The table lists the maximum atomic spin moment and work function of 9 films that contain platinum. All values were calculated with PBEsol in GPAW 26.7.0.

| crystal | crystal structure | film | max. spin moment of an atom (μB) | work function (eV) |
|---|---|---|---|---|
| FeNiPt2(110) | Pmmm | 8.6 Å | 3.054 | 5.3 |
| Fe2NiPt3(110) | – | 11 Å, Ni at the surface | 2.965 | 5.1 |
| Fe3Ni5Pt2(101) | – | 10 Å, Pt at the surface | 2.715 | 5.4 |
| CoPt(11-20) | R-3m | 5.3 Å | 2.005 | 5.0 |
| Co2NiPt(001) | – | 9 Å, Ni at the surface | 1.863 | 5.0 |
| CoPt2Mo(110) | – | 8 Å, Mo at the surface | 1.096 | 5.0 |
| VPtSi(110) | half-Heusler | 4.1 Å | 0.961 | 4.6 |
| V2Ni3Pt3Si3Ge(110) | – | 7 Å, V at the surface | 0.957 | 4.8 |
| Ni3Pt2(001) | C2/m | 8.3 Å | 0.821 | 4.9 |

The work function mostly goes up with the maximum atomic spin moment. VPtSi(110) and Ni3Pt2(001) run the other way. The maximum atomic spin moment of VPtSi(110), at 0.961 μB, is larger than the 0.821 μB of Ni3Pt2(001), yet the work function of VPtSi(110) is smaller, at 4.6 eV against 4.9 eV. In the table, 3 crystals contain iron. Their mean maximum atomic spin moment is 2.911 μB, compared with 1.284 μB for the rest. The largest maximum atomic spin moment belongs to FeNiPt2(110) (3.054 μB), the smallest maximum atomic spin moment to Ni3Pt2(001) (0.821 μB).